**Crystals of space group P3m1 that contain carbon and their computed formation energy, lattice parameter a and density**

For 9 crystals of space group P3m1 that contain carbon I ran PBEsol calculations in VASP. The table shows the resulting formation energy, lattice parameter a and density. The mean atomic mass in the table is taken from the formula and is not a calculation result.

| crystal | formation energy (eV/atom) | mean atomic mass (u) | a (Å) | density (g/cm³) |
|---|---|---|---|---|
| Si7C | 0.2336 | 26.08 | 3.64 | 2.48 |
| Si11C | 0.1744 | 26.75 | 3.71 | 2.42 |
| ZrTa5Ge3C3 | 0.1443 | 104.16 | 3.19 | 10.22 |
| NbAlCN | −0.4852 | 36.48 | 3.22 | 4.88 |
| ZrTa2MoC2 | −0.5113 | 95.52 | 3.11 | 11.45 |
| TiW3C2N2 | −0.6167 | 81.43 | 2.88 | 13.37 |
| Ti3Ta3Al2C4 | −0.7573 | 65.70 | 3.08 | 8.54 |
| AlSiCN | −0.8615 | 20.27 | 3.09 | 3.23 |
| Hf3Ti3Si2C4 | −0.9016 | 65.27 | 3.16 | 8.32 |

As a rough trend, the entries with a higher formation energy also have a larger lattice parameter a. It doesn't hold for every pair. For TiW3C2N2 I get a formation energy of −0.6167 eV/atom and a lattice parameter a of 2.88 Å, for Hf3Ti3Si2C4 a formation energy of −0.9016 eV/atom and a lattice parameter a of 3.16 Å, so TiW3C2N2 has the higher formation energy but its lattice parameter a is smaller. Averaged over the 4 crystals that contain silicon, the lattice parameter a is 3.40 Å. For the rest it is 3.10 Å.